**Screening results: density and mean nearest-neighbour distance for crystals of space group P4mm**

Using SevenNet with SevenNet-0, we computed the density and mean nearest-neighbour distance for a set of 18 crystals of space group P4mm, listed in the table that follows. One column, the mean atomic mass, is simply worked out from the formula rather than calculated.

```
crystal      mean atomic mass (u)  density (g/cm³)  mean nearest-neighbour distance (Å)
ZrTiSn2O6                    47.3              5.5                               2.0144
LiYZn4Ge4                    64.8              5.7                               2.6073
BaSrTiNbO6                   46.2              5.7                               2.1720
Re2MoTeO12                   49.2              5.8                               1.8737
ZrHfSn2O6                    60.3              6.8                               2.0953
BaZrNbPbO6                   62.5              7.0                               2.2126
TiVMnCo                      53.2              7.1                               2.4421
Al2NiCu2Ag                   57.9              7.2                               2.5329
TiFeCoNi                     55.3              7.5                               2.5046
Fe4SbP                       62.7              7.8                               2.3409
BaHfSnPbO6                   73.8              8.5                               2.2211
Fe2Co3Cu3                    59.9              8.7                               2.4276
Mn2Fe2CoNi3                  57.1              8.7                               2.4584
ZrHfZn2                     100.1              8.9                               2.7905
Co2CuPd                      72.0              9.7                               2.4968
TiTaNbCo9                    71.0              9.9                               2.5458
NiAgRu2                      92.2             10.8                               2.5866
In2CuAu3                    147.3             13.1                               2.7831
```

As a rule, though not without exceptions, a crystal with a larger mean nearest-neighbour distance in this table also has a higher mean atomic mass. An exception to this trend shows up with Al2NiCu2Ag and BaHfSnPbO6. Although Al2NiCu2Ag has the larger mean nearest-neighbour distance of the two (2.5329 Å against 2.2211 Å), its mean atomic mass is lower, at 57.9 u against 73.8 u.

TiVMnCo and ZrHfSn2O6 break the pattern as well: TiVMnCo has the larger mean nearest-neighbour distance (2.4421 Å against 2.0953 Å), yet its mean atomic mass is lower than that of ZrHfSn2O6 (53.2 u against 60.3 u). The mean nearest-neighbour distance hardly separates ZrHfZn2 from In2CuAu3 (2.7905 Å against 2.7831 Å), while the mean atomic mass does, at 100.1 u and 147.3 u. Among these crystals, ZrHfZn2 has the largest mean nearest-neighbour distance, at 2.7905 Å, while Re2MoTeO12 has the smallest mean nearest-neighbour distance, at 1.8737 Å.